# Table: net spin moments per atom for crystals of space group R-3

This page gives calculated net spin moments per atom for 9 crystals of space group R-3. The calculations were done in VASP 6.6.1 at the LAK level. All geometries were relaxed with PBE beforehand. The mean atomic mass is not a calculated result. It follows directly from the formula.

<table>
<tr><th>crystal</th><th>net moment per atom (μB)</th><th>mean atomic mass (u)</th></tr>
<tr><td>Cr2Te3</td><td>1.211</td><td>97.36</td></tr>
<tr><td>VCrTe3</td><td>1.015</td><td>97.15</td></tr>
<tr><td>V2Te3</td><td>0.818</td><td>96.94</td></tr>
<tr><td>Sr2LaRuO6</td><td>0.300</td><td>51.12</td></tr>
<tr><td>Sm2TiAlO6</td><td>1.100</td><td>47.16</td></tr>
<tr><td>Pr2TiAlO6</td><td>0.500</td><td>45.27</td></tr>
<tr><td>FeCo3S8</td><td>0.250</td><td>40.76</td></tr>
<tr><td>LiFePO4</td><td>0.000</td><td>22.54</td></tr>
<tr><td>Li3CuF6</td><td>0.200</td><td>19.84</td></tr>
</table>

The net spin moment per atom ranges from 0.000 μB for LiFePO4 up to 1.211 μB for Cr2Te3. On the whole, the net spin moment per atom and the mean atomic mass go up together: a larger net spin moment per atom tends to come with a higher mean atomic mass. The trend breaks for Sm2TiAlO6 and V2Te3. Sm2TiAlO6 has a net spin moment per atom of 1.100 μB and V2Te3 one of 0.818 μB, yet the mean atomic mass is 47.16 u for Sm2TiAlO6 and 96.94 u for V2Te3, so lower for Sm2TiAlO6. Looking at the 3 crystals that contain tellurium, their net spin moment per atom averages 1.015 μB. The other crystals average 0.392 μB.